### Basal-plane Drude plasma energy, lattice parameter a and formation energy of crystals of space group P3m1 that contain nitrogen

This table reports calculated basal-plane Drude plasma energy, lattice parameter a and formation energy for 16 crystals of space group P3m1 that contain nitrogen. The calculations were made with PBEsol in the unnamed code.

| crystal | basal-plane Drude plasma energy (eV) | a (Å) | formation energy (eV/atom) |
|---|---|---|---|
| Zr2HfCN2 | 7.2 | 3.24 | -1.63 |
| Ta2V2CN | 4.1 | 2.99 | -0.76 |
| ZrNb2CN2 | 7.4 | 3.16 | -1.19 |
| NbAlCN | 3.4 | 3.22 | -0.46 |
| Ta2WCN2 | 1.8 | 2.92 | -0.91 |
| Zr2Ta2CN | 3.0 | 3.16 | -0.90 |
| TaVN | 4.9 | 2.98 | -0.96 |
| AlWN2 | 3.2 | 2.97 | -0.70 |
| Nb2CN | 4.0 | 3.27 | -0.39 |
| Zr2VCN2 | 4.5 | 3.16 | -1.36 |
| V2WCN2 | 2.4 | 2.79 | -0.89 |
| Ta3NbN2 | 5.7 | 3.09 | -0.94 |
| Zr2TaC2N | 5.6 | 3.23 | -1.13 |
| HfTi2CN2 | 6.1 | 3.08 | -1.58 |
| TaMo2CN2 | 4.3 | 2.90 | -0.64 |
| ZrHf2C2N | 5.8 | 3.25 | -1.34 |

Among these crystals, the basal-plane Drude plasma energy reaches its maximum of 7.4 eV for ZrNb2CN2 and its minimum of 1.8 eV for Ta2WCN2. As a tendency, the formation energy and the basal-plane Drude plasma energy run in opposite directions: the crystals whose formation energy is higher mostly have a basal-plane Drude plasma energy that is lower. Compared with Ta2WCN2, Nb2CN has a higher formation energy, -0.39 eV/atom against -0.91 eV/atom. Its basal-plane Drude plasma energy, however, is higher: 4.0 eV for Nb2CN and 1.8 eV for Ta2WCN2.